## Calculated net spin moments per atom of crystals that contain rhodium

The table below lists the net spin moments per atom of 11 crystals that contain rhodium, as calculated with r2SCAN in VASP. These calculations start from structures relaxed with a different method, PBE+U. The mean atomic mass listed for each crystal is fixed by its formula rather than computed.

| crystal | structure | mean atomic mass (u) | net moment per atom (μB) |
|---|---|---|---|
| Mn2Rh2Bi2O9 | Pbam | 58.51 | 0.667 |
| FeRh2O4 | I4_1/amd | 46.52 | 0.571 |
| NaFeRhF6 | P4_2nm | 32.86 | 0.445 |
| Ca6Co3RhO12 | R-3 | 32.37 | 0.184 |
| Ca7MnRh2O12 | R32 | 33.33 | 0.136 |
| Mg3NiRhO6 | R-3c | 30.05 | 0.134 |
| Sr6Co2Rh3O15 | R32 | 45.86 | 0.115 |
| CdCoRhO4 | Pnma | 48.32 | 0.000 |
| Fe2AgRh3O8 | R3m | 46.88 | 0.000 |
| Ca3FeRhO6 | R-3c | 34.09 | 0.000 |
| NaCr2Rh3O8 | R3m | 40.26 | 0.000 |

For the crystals listed here, the mean atomic mass and the net spin moment per atom appear to be unrelated. For FeRh2O4 and Sr6Co2Rh3O15, the mean atomic masses agree closely (46.52 u and 45.86 u), while the net spin moment per atom is 0.571 μB for the first and 0.115 μB for the second. Whether each of these crystals can be synthesised is not established by such calculations. Some are known only as hypothetical structures.